For 8 crystals that contain fluorine, the band gaps were calculated with PBEsol, using FLEUR, and the results are collected in the following table. The crystal structures had been relaxed with PBE before these calculations. Unlike the other columns, the mean atomic mass is not calculated but taken from the formula. Measured band gaps are usually larger than those calculated with PBEsol.

| crystal | band gap (eV) | mean atomic mass (u) |
|---|---|---|
| VBiN2F2 (Cmmm) | 0.00 | 54 |
| MnTlF3 (cubic perovskite) | 1.10 | 63 |
| Cd2SnF6 (I4/mmm) | 1.49 | 51 |
| MgSc4ZnN4F4 (F-43m) | 1.79 | 29 |
| MnClF (half-Heusler) | 2.28 | 36 |
| CdF2 (fluorite) | 2.75 | 50 |
| SrCdF4 (P4/mmm) | 3.77 | 46 |
| CaMgF4 (P4/mmm) | 6.00 | 23 |

On the whole, the crystals with the higher mean atomic mass are those with the smaller band gap. CdF2 and MgSc4ZnN4F4 form an exception: with mean atomic mass values of 50 u and 29 u, the band gap of CdF2 (2.75 eV) is larger than that of MgSc4ZnN4F4 (1.79 eV). Of the crystals listed, CaMgF4 has the largest band gap, 6.00 eV, and VBiN2F2 the smallest, 0.00 eV.